Using UPET 0.3.1 with PET-OMat-S, the formation energy and Young's modulus were computed for 14 crystals that contain mercury. The table below summarises the results.

| crystal | formation energy (eV/atom) | Young's modulus (GPa) |
|---|---|---|
| Sr2HgP2 (Ibam) | -0.7356 | 49.3 |
| Be5Hg2TeS6 (R3m) | -0.5636 | 84.2 |
| Cd3HgSe2S2 (Pmm2) | -0.5091 | 42.8 |
| MgHgTeSe (P4/mmm) | -0.4722 | 62.0 |
| Zn2CdHgTe4 (P-42m) | -0.3818 | 44.4 |
| ZnCdHgTe3 (Cc) | -0.3574 | 41.0 |
| ZnHg2SeS2 (Imm2) | -0.3437 | 52.9 |
| Zn4Hg5Te6S3 (P1) | -0.2894 | 44.0 |
| Al3Ni12Hg (P4/mmm) | -0.2620 | 188.2 |
| ZnHg5Se5S (Pm) | -0.2558 | 42.0 |
| CdHg5S6 (Pm) | -0.2095 | 46.0 |
| Hg2SnTe2Se (P-3m1) | -0.1162 | 29.8 |
| MnHg (CsCl type) | 0.3108 | 55.0 |
| HgRu3C (Pm-3m) | 0.3899 | 287.1 |

The values did not reveal any clear connection between the Young's modulus and the formation energy. The highest formation energy in the table was that of HgRu3C (0.3899 eV/atom), and the lowest was that of Sr2HgP2 (-0.7356 eV/atom).